Listed below are the minimum direct gap, surface energy and ionisation energy of 13 films that contain calcium. The numbers come from calculations with PBE as the method and Quantum ESPRESSO as the code.

| crystal | crystal structure | film | minimum direct gap (eV) | surface energy (J/m²) | ionisation energy (eV) |
|---|---|---|---|---|---|
| CaF2(111) | fluorite | 12.7 Å | 6.85 | 0.37 | 8.1 |
| CaCl2(010) | Pnnm | 16.2 Å | 5.34 | 0.23 | 7.9 |
| CaHF(110) | half-Heusler | 5.8 Å | 4.14 | 0.57 | 4.6 |
| CaTa2O6(100) | P4_2/mnm | 7.4 Å | 3.23 | 0.70 | 7.7 |
| Ba2CaMoO6(110) | Fm-3m | 6.0 Å | 2.50 | 0.79 | 4.7 |
| SrCaTeS(11-20) | R3m | 4.4 Å | 2.44 | 0.48 | 4.8 |
| CaSe(001) | rock salt | 11.9 Å | 2.23 | 0.37 | 4.8 |
| CaO(110) | rock salt | 8.6 Å | 1.98 | 1.50 | 3.5 |
| CaCuP(11-20) | P6_3/mmc | 4.0 Å | 0.98 | 1.01 | 3.8 |
| CaAl2Si2(11-20) | P-3m1 | 4.2 Å | 0.90 | 0.85 | 4.4 |
| Ca2HN(11-20) | P-3m1 | 7.0 Å | 0.89 | 0.89 | 2.4 |
| Ca2NF(11-20) | R-3m | 5.3 Å | 0.51 | 1.25 | 2.8 |
| SrCaCu2Sb2(11-20) | P-3m1 | 6.8 Å | 0.31 | 0.81 | 4.0 |

Of all crystals in the table, CaO(110) has the highest surface energy, at 1.50 J/m², and CaCl2(010) the lowest, at 0.23 J/m². The surface energy and the ionisation energy move mostly in opposite directions: a higher surface energy usually goes with a lower ionisation energy. Compare CaO(110) with Ca2HN(11-20): although CaO(110) has the higher surface energy, 1.50 J/m² as opposed to 0.89 J/m², its ionisation energy (3.5 eV) is higher than that of Ca2HN(11-20) (2.4 eV).